# Calculated volume per atom and density of crystals of space group P3m1

The calculations cover 16 crystals of space group P3m1. They were run with LDA in SIESTA. The table collects the resulting volume per atom and density.

| crystal | volume per atom (Å³) | density (g/cm³) |
|---|---|---|
| TaWCN | 10.344 | 15.68 |
| Ni2Ir5Si2Ge2 | 13.597 | 14.21 |
| CuRh | 12.327 | 11.21 |
| PtMoTeSe3 | 21.170 | 8.57 |
| AuBiTe2 | 35.350 | 7.76 |
| CdHg5Te3S3 | 29.394 | 7.51 |
| Mo4TeSe5S2 | 19.505 | 6.88 |
| Zr4Te7Se | 28.284 | 6.54 |
| Cd5Hg3SeS7 | 24.771 | 6.15 |
| Hf2MoSnS8 | 19.699 | 5.82 |
| TaSi3C4 | 11.184 | 5.81 |
| Cd4Sn2Te3Se3 | 32.490 | 5.57 |
| Ga5BAs6 | 20.983 | 5.33 |
| GaB2AsN2 | 10.172 | 5.29 |
| Mg3HgSe2S2 | 24.870 | 4.14 |
| Li4I3Cl | 26.782 | 3.44 |

The range of the density runs from 3.44 g/cm³ for Li4I3Cl to 15.68 g/cm³ for TaWCN. Compare the volume per atom with the density. No clear pattern connects the two in this table. Density equals mean atomic mass over volume per atom. The units matter here. With u over Å³, we multiply by 1.6605 to obtain g/cm³. TaWCN and GaB2AsN2 have nearly the same volume per atom: 10.344 Å³ and 10.172 Å³. Their density differs clearly: 15.68 g/cm³ against 5.29 g/cm³.